We calculated work function and density of states near the Fermi level for 10 films with (001) faces with WC, using SIESTA. The table gives the results. All structures had been relaxed with PBEsol before these calculations.

| crystal | crystal structure | film | work function (eV) | DOS within 0.2 eV of the Fermi level (states/eV per atom) |
|---|---|---|---|---|
| Al9Pt2(001) | P2_1/c | 13.2 Å | 4.229 | 0.3 |
| AlAu(001) | Pnma | 6.3 Å | 4.125 | 0.3 |
| Nb5Se2S2(001) | C2/m | 20.8 Å | 3.407 | 0.6 |
| Fe2CoPt(001) | Cmcm | 6.1 Å | 4.750 | 0.8 |
| Al3Fe2(001) | I4/mmm | 21.4 Å | 3.078 | 0.8 |
| CoCu(001) | P2/m | 12.1 Å | 5.025 | 0.9 |
| HfTa2Si6(001) | C222 | 6.6 Å | 4.049 | 0.9 |
| TiSi(001) | Pnma | 7.4 Å | 3.818 | 1.0 |
| Fe(001) | – | 13 Å, Fe at the surface | 3.538 | 1.1 |
| TiAlW(001) | Fmm2 | 7.0 Å | 4.305 | 1.4 |

CoCu(001) has the largest work function in the table, 5.025 eV. The smallest work function, 3.078 eV, belongs to Al3Fe2(001). The work function varies without clear regard to the density of states near the Fermi level.